## Properties of crystals that contain copper: mean nearest-neighbour distance and density of states near the Fermi level

Using VASP, the mean nearest-neighbour distance and density of states near the Fermi level of 10 crystals that contain copper were calculated with PBE. The results are tabulated below. Unlike the other columns, the mean atomic mass follows from the formula alone.

```
crystal     structure  mean nearest-neighbour distance (Å)  mean atomic mass (u)  DOS within 0.2 eV of the Fermi level (states/eV per atom)
Al6Cu            C2/m                                2.757                 32.21                                                       0.38
Cu2PdSn         F-43m                                2.710                 88.06                                                       0.32
Nb2Cu3Ag         R-3m                                2.642                 80.72                                                       1.65
In2NiCu2Pd      P-6m2                                2.602                 86.97                                                       0.42
ZnAl4Cu          I422                                2.583                 39.48                                                       0.28
Cu5Pt            P2/m                                2.556                 85.47                                                       0.32
AlCu2Ru2       I4/mmm                                2.537                 71.24                                                       1.07
Cu2Pt3          P-3m1                                2.522                142.47                                                       1.34
Fe6NiCu        P4/mmm                                2.474                 57.16                                                       0.93
ZnCu2SiO4       P-3m1                                1.873                 35.57                                                       0.33
```

The mean atomic mass and the density of states near the Fermi level do not appear to be related in any clear way here. The density of states near the Fermi level ranges from 0.28 states/eV per atom for ZnAl4Cu to 1.65 states/eV per atom for Nb2Cu3Ag.